Silicon-doped crystals that contain sulfur compared by maximum gap near the Fermi level and distance to the site's neighbours

The table below lists 13 silicon-doped crystals that contain sulfur with their maximum gap near the Fermi level and distance to the site's neighbours, all calculated with PBEsol in the unnamed plane-wave code.

```
crystal,crystal structure,defect,max. gap near the Fermi level (eV),mean distance to neighbours (Å)
InPS4,C2,"Si-doped, +0.75% biaxial strain in the (100) plane, cell of 30 atoms",2.20,2.1238
InAg2BiS4,Pmn2_1,"Si-doped, cell of 32 atoms",0.90,2.1390
Ag5PS4Cl2,Amm2,"Si-doped, cell of 48 atoms",1.28,2.1401
GeS2,Fdd2,"Si-doped, cell of 36 atoms",2.32,2.1449
ZnCu2GeS4,Pmn2_1,"Si-doped, cell of 32 atoms",0.67,2.1602
BeS,zinc blende,"Si-doped, cell of 54 atoms",1.11,2.2398
GaS,–,"Si-doped, sheet, cell of 36 atoms",2.28,2.2480
CuIrGeS4,Imma,"Si-doped, cell of 28 atoms",0.66,2.3296
SnS2,Fd-3m,"Si-doped, cell of 24 atoms",0.84,2.3417
In2HgS4,I4_1/amd,"Si-doped, cell of 28 atoms",0.22,2.3866
GaInS3,R3c,"Si-doped, cell of 40 atoms",0.26,2.3993
In2S3,R-3c,"Si-doped, cell of 30 atoms",0.21,2.4029
CdS,zinc blende,"Si-doped, cell of 32 atoms",0.71,2.4822
```

Looking at the maximum gap near the Fermi level, Si-doped GeS2 comes out on top with 2.32 eV, and Si-doped In2S3 comes last with 0.21 eV. Broadly speaking, the crystals whose maximum gap near the Fermi level is larger are the ones whose distance to the site's neighbours is smaller. One exception is Si-doped GaS compared with Si-doped InAg2BiS4: Si-doped GaS has the larger maximum gap near the Fermi level of the two (2.28 eV against 0.90 eV), yet its distance to the site's neighbours is larger (2.2480 Å against 2.1390 Å).